## Computed maximum zone-centre phonon frequency without LO shift, density and lattice parameter a across crystals with the cubic Laves structure

Below are 16 crystals with the cubic Laves structure with their maximum zone-centre phonon frequency without LO shift, density and lattice parameter a. All values were calculated in VASP at the r2SCAN level.

| crystal | max. phonon at Γ, no LO shift (cm⁻¹) | density (g/cm³) | a (Å) |
|---|---|---|---|
| TaBe2 | 660.3 | 9.6 | 6.513 |
| ScAl2 | 473.2 | 3.0 | 7.555 |
| BeCu2 | 435.2 | 6.4 | 6.570 |
| HfNi2 | 355.5 | 12.2 | 6.856 |
| CdPd2 | 308.8 | 10.5 | 7.446 |
| ZrCo2 | 305.0 | 8.7 | 6.839 |
| CaRh2 | 259.7 | 7.7 | 7.512 |
| ZrIr2 | 255.4 | 15.6 | 7.394 |
| YNi2 | 251.7 | 7.6 | 7.125 |
| CaIr2 | 238.5 | 13.2 | 7.541 |
| CaPt2 | 221.2 | 12.7 | 7.660 |
| CaGa2 | 217.2 | 4.9 | 7.878 |
| ZrTa2 | 215.7 | 12.4 | 7.856 |
| SrRh2 | 214.0 | 8.5 | 7.700 |
| LaIr2 | 192.1 | 15.2 | 7.708 |
| SrPt2 | 189.8 | 13.2 | 7.828 |

Range of maximum zone-centre phonon frequency without LO shift: from 189.8 cm⁻¹ for SrPt2 up to 660.3 cm⁻¹ for TaBe2. The maximum zone-centre phonon frequency without LO shift broadly runs against the lattice parameter a: a larger lattice parameter a usually comes with a lower maximum zone-centre phonon frequency without LO shift. Compare ScAl2 with YNi2: ScAl2 has the larger lattice parameter a (7.555 Å against 7.125 Å) but the higher maximum zone-centre phonon frequency without LO shift (473.2 cm⁻¹ against 251.7 cm⁻¹).